Table of substitution energy and density of states near the Fermi level for copper-doped crystals

The table lists 9 copper-doped crystals together with their substitution energy and density of states near the Fermi level, calculated with PBE in Quantum ESPRESSO.

\begin{tabular}{lrrrr}
\hline
crystal & crystal structure & defect & substitution energy (eV) & DOS within 0.4 eV of the Fermi level (states/eV per atom) \\
\hline
Mg3Au & P6\_3/mmc & Cu-doped, −0.8\% biaxial strain in the (0001) plane, cell of 32 atoms & 0.029 & 0.3 \\
PdSe & NiAs type & Cu-doped, cell of 36 atoms & 0.368 & 0.6 \\
RuMo & WC type & Cu-doped, cell of 36 atoms & 0.476 & 0.9 \\
Fe & I4/mmm & Cu-doped, cell of 32 atoms & 0.656 & 1.3 \\
Ir & fcc & Cu-doped, cell of 27 atoms & 0.734 & 1.0 \\
HfIr3 & Cu3Au type & Cu-doped, cell of 32 atoms & 0.750 & 0.7 \\
Ti3NbSi2Ge2 & Pm & Cu-doped, cell of 32 atoms & 0.809 & 0.6 \\
PdPb2 & I4/mcm & Cu-doped, cell of 24 atoms & 0.814 & 0.5 \\
Li3FeN2 & Ibam & Cu-doped, cell of 24 atoms & 1.993 & 0.4 \\
\hline
\end{tabular}

Of all crystals listed, Cu-doped Fe has the highest density of states near the Fermi level (1.3 states/eV per atom) and Cu-doped Mg3Au the lowest (0.3 states/eV per atom). The density of states near the Fermi level gives no reliable indication of the substitution energy in this set. The defect energies are for neutral defects, with atoms exchanged with the pure elements.